We calculated the density and volume per atom of 11 crystals that contain oxygen. The calculations used PET-MAD-S 1.6+D3(BJ) and were run in UPET. The formula alone gives the mean atomic mass. No calculation was needed for it.

```
crystal,mean atomic mass (u),density (g/cm³),volume per atom (Å³)
La2TiPbO6 (R-3),63,7.1,14.7
Hf3TiO8 (I-42m),59,9.1,10.8
MgZnO2 (P-4m2),30,4.3,11.7
Zr3HfO8 (Amm2),48,7.2,11.1
SrTiO3 (I4/mcm),37,5.2,11.8
MgSn5O6 (P4mm),59,5.6,17.7
MgCd2O3 (P3m1),50,5.7,14.5
MgTi2O5 (Cmcm),25,3.7,11.3
Y2O3 (Pbcn),45,5.4,14.0
Ga2O3 (C2/m),37,6.0,10.4
Al2O3 (C2/m),20,3.6,9.3
```

Crystals with a higher mean atomic mass mostly have a higher density as well. Compare MgSn5O6 with Zr3HfO8. The mean atomic mass is 59 u for MgSn5O6 and 48 u for Zr3HfO8. The density is 5.6 g/cm³ for MgSn5O6 and 7.2 g/cm³ for Zr3HfO8, so it is lower for the crystal with the higher mean atomic mass. MgSn5O6 has heavier atoms than Zr3HfO8, yet a lower density. Its atoms take up more room (17.7 Å³ against 11.1 Å³ per atom). That accounts for the lower density. The 4 crystals that contain magnesium have a mean density of 4.8 g/cm³. The others have a mean of 6.2 g/cm³. Hf3TiO8 has the highest density in the table, 9.1 g/cm³. Al2O3 has the lowest, 3.6 g/cm³.